**Calculated maximum zone-centre phonon frequency without LO shift, shear modulus and longitudinal speed of sound for crystals of space group Pmmm that contain copper**

Using MACE with MACE-MPA-0, we computed the maximum zone-centre phonon frequency without LO shift, shear modulus and longitudinal speed of sound of 15 crystals of space group Pmmm that contain copper. The table gives the values.

```
crystal     max. phonon at Γ, no LO shift (cm⁻¹)  shear modulus (GPa)  longitudinal speed of sound (km/s)
Ta2CuAu                                      178                   60                               4.127
NiCuPd4Sn2                                   193                   51                               4.407
NiCuPdSn                                     205                   55                               4.585
MnCu3                                        232                   46                               4.813
TiCoCu2                                      250                   35                               4.862
Al6Cu5Ag                                     283                   24                               4.888
Ba2ScCu3O7                                   617                   46                               4.891
Ni2CuIr                                      227                   88                               5.051
Al6Cu5Ir                                     343                   35                               5.128
TiCoCuPt                                     265                   93                               5.339
CoNi2Cu3                                     256                   75                               5.513
Mn2AlCu                                      288                   62                               5.760
Co3Cu                                        242                   89                               5.808
TiAlCoCu                                     336                   57                               5.967
MgZnCu2O4                                    458                   48                               6.267
```

There was a general trend in the table for the maximum zone-centre phonon frequency without LO shift to be higher when the longitudinal speed of sound was higher. Comparing Co3Cu with Ba2ScCu3O7 gave an exception. Co3Cu had a higher longitudinal speed of sound, 5.808 km/s against 4.891 km/s, and still a maximum zone-centre phonon frequency without LO shift that was lower, 242 cm⁻¹ against 617 cm⁻¹.

Ni2CuIr and TiCoCu2 also went against the trend: Ni2CuIr had the higher longitudinal speed of sound (5.051 km/s against 4.862 km/s), yet its maximum zone-centre phonon frequency without LO shift was lower than that of TiCoCu2 (227 cm⁻¹ against 250 cm⁻¹). Of the crystals in the table, Ba2ScCu3O7 had the highest maximum zone-centre phonon frequency without LO shift (617 cm⁻¹) and Ta2CuAu the lowest maximum zone-centre phonon frequency without LO shift (178 cm⁻¹). MnCu3 and Ba2ScCu3O7 were close in longitudinal speed of sound, at 4.813 km/s and 4.891 km/s, yet far apart in maximum zone-centre phonon frequency without LO shift, at 232 cm⁻¹ and 617 cm⁻¹.

It was not shown by these calculations that all the crystals can be made. Some of them are only on paper.